Mean nearest-neighbour distance, effective electron mass and electron affinity of single layers

The table below lists the mean nearest-neighbour distance, effective electron mass and electron affinity of 11 single layers, all calculated with PBE in VASP.

| crystal | mean nearest-neighbour distance (Å) | electron mass (mₑ) | electron affinity (eV) |
|---|---|---|---|
| ScCl3 | 2.5069 | 4.5 | 4.3 |
| AuBr | 2.4812 | 1.7 | 3.2 |
| MnCl2 | 2.5505 | 1.5 | 4.6 |
| CuAuCl2O4 | 1.7343 | 1.4 | 6.0 |
| ZrMo2O8 | 1.7929 | 0.7 | 5.6 |
| Sc2Te3 | 2.8906 | 0.5 | 4.7 |
| Zr2SeS3 | 2.5951 | 0.4 | 5.3 |
| Hf2Se3S | 2.6154 | 0.3 | 5.0 |
| GeI2 | 3.0337 | 0.2 | 3.9 |
| Bi4TeS5 | 2.8205 | 0.1 | 5.3 |
| Sb4Te5S | 2.8292 | 0.1 | 4.2 |

Across the table, the mean nearest-neighbour distance was generally smaller for crystals whose effective electron mass was larger. Comparing ScCl3 with CuAuCl2O4 went against the tendency: the effective electron mass of ScCl3 was larger (4.5 mₑ against 1.4 mₑ), yet its mean nearest-neighbour distance was larger (2.5069 Å against 1.7343 Å). A mean effective electron mass of 2.5 mₑ was found for the 3 crystals that contain chlorine, and one of 0.5 mₑ for all others.